Table: band gap and electron affinity of films that contain iodine

Here we look at 9 films that contain iodine. For each one the table gives band gap and electron affinity, calculated with HSE03 using VASP. The crystal structures were relaxed beforehand with PBEsol, a different method from the one used for these values.

```
crystal         crystal structure                     film  band gap (eV)  electron affinity (eV)
CsI(001)                        –   8 Å, Cs at the surface            4.7                     1.3
RbI(001)                        –   8 Å, Rb at the surface            4.6                     1.6
KI(001)                         –    8 Å, K at the surface            4.5                     1.8
LiI(110)                        –  10 Å, Li at the surface            4.3                     1.9
Tl3IBr2(11-20)              P-6m2                    4.5 Å            3.2                     2.4
TlI(001)                        –   8 Å, Tl at the surface            3.7                     2.6
Li3Ag2I5(110)                   –  10 Å, Ag at the surface            2.6                     3.7
CuI(110)              zinc blende                    6.3 Å            1.8                     3.8
Cs2SnI6(111)                Fm-3m                   20.0 Å            0.8                     5.4
```

The largest electron affinity in this set belongs to Cs2SnI6(111), and the smallest electron affinity belongs to CsI(001). Their values are 5.4 eV and 1.3 eV. The band gap and the electron affinity tend to move in opposite directions. A crystal with a larger band gap usually has a smaller electron affinity. Not every pair fits. Compare TlI(001) (band gap 3.7 eV, electron affinity 2.6 eV) with Tl3IBr2(11-20) (band gap 3.2 eV, electron affinity 2.4 eV). The band gap is larger for TlI(001), and yet the electron affinity is larger.